Results for crystals of space group P6_3/mmc: mean nearest-neighbour distances

For 13 crystals of space group P6_3/mmc, the table gives the mean nearest-neighbour distances. These are calculated values, obtained with rev-vdW-DF2 in Quantum ESPRESSO. The column with the mean atomic mass needs no calculation, since it follows from the formula.

<table>
<tr><th>crystal</th><th>mean nearest-neighbour distance (Å)</th><th>mean atomic mass (u)</th></tr>
<tr><td>BSb</td><td>2.150</td><td>66.28</td></tr>
<tr><td>Mn2AsP2</td><td>2.301</td><td>49.35</td></tr>
<tr><td>SnC</td><td>2.074</td><td>65.36</td></tr>
<tr><td>SiC</td><td>1.791</td><td>20.05</td></tr>
<tr><td>Cr2SbP2</td><td>2.387</td><td>57.54</td></tr>
<tr><td>MoTe2</td><td>2.729</td><td>117.05</td></tr>
<tr><td>BP</td><td>1.856</td><td>20.89</td></tr>
<tr><td>TiS2</td><td>2.440</td><td>37.33</td></tr>
<tr><td>GeC</td><td>1.863</td><td>42.32</td></tr>
<tr><td>TaC</td><td>2.135</td><td>96.48</td></tr>
<tr><td>TaSe2</td><td>2.604</td><td>112.96</td></tr>
<tr><td>ReTe2</td><td>2.698</td><td>147.14</td></tr>
<tr><td>WTe2</td><td>2.737</td><td>146.35</td></tr>
</table>

In this table, WTe2 has the largest mean nearest-neighbour distance, at 2.737 Å, and SiC the smallest, at 1.791 Å. Crystals with a larger mean nearest-neighbour distance mostly have a higher mean atomic mass as well, though the trend is not strict. One exception is TiS2, with a mean nearest-neighbour distance of 2.440 Å and a mean atomic mass of 37.33 u, compared with SnC, with a mean nearest-neighbour distance of 2.074 Å and a mean atomic mass of 65.36 u. Its mean nearest-neighbour distance is larger, but its mean atomic mass is lower. Comparing Cr2SbP2 with TaC gives a further exception. The mean nearest-neighbour distance is larger for Cr2SbP2 (2.387 Å against 2.135 Å), but the mean atomic mass of Cr2SbP2 is lower (57.54 u against 96.48 u). Along SiC 1.791 Å, GeC 1.863 Å, SnC 2.074 Å, where one element moves down its group and the rest stays the same, the mean nearest-neighbour distance goes up at every step.